Here we collect mean nearest-neighbour distance and surface energy of 16 films that contain silicon, each value calculated with PBEsol using the unnamed plane-wave code.

| crystal | crystal structure | film | mean nearest-neighbour distance (Å) | surface energy (J/m²) |
|---|---|---|---|---|
| SiGe2C(11-20) | P3m1 | 8.8 Å | 2.10 | 0.4 |
| SiO2(100) | Pna2_1 | 5.1 Å | 1.62 | 0.7 |
| LaSi(010) | Pnma | 4.0 Å | 2.67 | 1.0 |
| Si3C(11-20) | R3m | 6.6 Å | 1.98 | 1.1 |
| WSiO4(100) | Cmmm | 6.4 Å | 1.83 | 1.2 |
| LaSi2(100) | I4_1/amd | 4.3 Å | 2.55 | 1.2 |
| Si2GeC(100) | Pmn2_1 | 8.5 Å | 1.99 | 1.2 |
| ThRhSi3(100) | I4mm | 4.2 Å | 2.53 | 1.5 |
| ZrTiSi2Ge2(100) | C2 | 6.6 Å | 2.60 | 1.7 |
| Si2GeSnC2(100) | Imm2 | 4.7 Å | 2.00 | 1.8 |
| NiSi(100) | Pmmn | 4.4 Å | 2.29 | 1.8 |
| TiSiGe(110) | F222 | 6.3 Å | 2.45 | 1.9 |
| TiNbSi4(010) | Amm2 | 5.3 Å | 2.48 | 2.2 |
| W2Si3Ge(010) | Cmmm | 7.9 Å | 2.54 | 2.4 |
| SiC(11-20) | R3m | 7.7 Å | 1.75 | 2.9 |
| HfSi4C5(100) | I-4 | 7.1 Å | 1.86 | 3.6 |

Among these crystals, HfSi4C5(100) shows the highest surface energy (3.6 J/m²), while SiGe2C(11-20) shows the lowest (0.4 J/m²). Comparing the surface energy with the mean nearest-neighbour distance across the table reveals no clear pattern.